Data set on silicon vacancies: outward shift of the neighbours and maximum shift of a host atom

This section reports the outward shift of the neighbours and maximum shift of a host atom of 10 silicon vacancies. The values were calculated with SevenNet, using SevenNet-l3i5.

```
crystal,crystal structure,defect,mean outward shift of neighbours (Å),max. shift of a host atom (Å)
TiSi2O6,C222,"Si vacancy, cell of 35 atoms",-0.287,1.207
Si9C,R3m,"Si vacancy (site 6 of 9), cell of 39 atoms",-0.344,0.954
Si5Ge,P3m1,"Si vacancy (site 3 of 5), cell of 23 atoms",0.507,0.760
ZrSiC2,R3m,"Si vacancy, cell of 63 atoms",0.508,0.613
Si7C,Amm2,"Si vacancy (site 2 of 5), cell of 31 atoms",-0.312,0.548
MgSiO3,C2/m,"Si vacancy, cell of 29 atoms",0.124,0.427
SiO2,P4_12_12,"Si vacancy, cell of 23 atoms",-0.135,0.421
Si5Sn,P3m1,"Si vacancy (site 1 of 5), cell of 23 atoms",-0.217,0.390
Si5SnC6,P3m1,"Si vacancy (site 2 of 5), cell of 35 atoms",0.357,0.384
PdPtSi2,Pmn2_1,"Si vacancy (site 2 of 2), cell of 31 atoms",-0.001,0.144
```

The smallest maximum shift of a host atom was calculated for the Si vacancy in PdPtSi2, 0.144 Å, whereas the Si vacancy in TiSi2O6 reaches the largest maximum shift of a host atom in the set, 1.207 Å. For the crystals listed here, the outward shift of the neighbours and the maximum shift of a host atom appear to be unrelated.